Results on maximum shift of a host atom and defect formation energy for tin vacancies

This report covers 15 tin vacancies. Their maximum shift of a host atom and defect formation energy were obtained from PBE calculations carried out in the unnamed plane-wave code and are given in the following table.

| crystal | crystal structure | defect | max. shift of a host atom (Å) | defect formation energy (eV) |
|---|---|---|---|---|
| Si5GeSn2 | Cm | Sn vacancy (next to 1 Ge, 2 Si and 1 Sn), cell of 31 atoms | 1.20 | 2.0 |
| Si2GeSn | R3m | Sn vacancy, cell of 51 atoms | 0.69 | 1.3 |
| Zr5CuSn3 | P6_3/mcm | Sn vacancy, cell of 35 atoms | 0.23 | 3.8 |
| Si7Sn | Pmm2 | Sn vacancy, cell of 31 atoms | 0.64 | 3.0 |
| ZrSnC2 | P3m1 | Sn vacancy (site 3 of 4), cell of 47 atoms | 2.01 | 4.9 |
| GeSn2C | R3m | Sn vacancy (3-fold site), cell of 27 atoms | 0.57 | 2.0 |
| Cd2GeSnO6 | R3 | Sn vacancy, cell of 39 atoms | 0.74 | 8.8 |
| ZrPdSn | half-Heusler | Sn vacancy, cell of 23 atoms | 0.02 | 4.0 |
| Cs2SnCl6 | Fm-3m | Sn vacancy, cell of 35 atoms | 1.95 | 6.8 |
| GeSn | Fmmm | Sn vacancy, +3% biaxial strain in the (001) plane, cell of 35 atoms | 0.36 | 0.8 |
| SiGe2Sn3N8 | Pm | Sn vacancy (site 1 of 3), cell of 27 atoms | 0.38 | 7.5 |
| ZnSnP2 | P-4m2 | Sn vacancy, cell of 31 atoms | 0.06 | 4.4 |
| GeSnSb2Te5 | Cm | Sn vacancy, cell of 35 atoms | 0.40 | 1.3 |
| SiGe4Sn3 | Cm | Sn vacancy (site 3 of 3), cell of 31 atoms | 0.61 | 1.4 |
| Zn2GeSnO6 | R3 | Sn vacancy, cell of 39 atoms | 0.47 | 8.7 |

Within this set of crystals, the maximum shift of a host atom gives no reliable indication of the defect formation energy.

The energies listed are for neutral defects, the atoms being exchanged with the pure elements.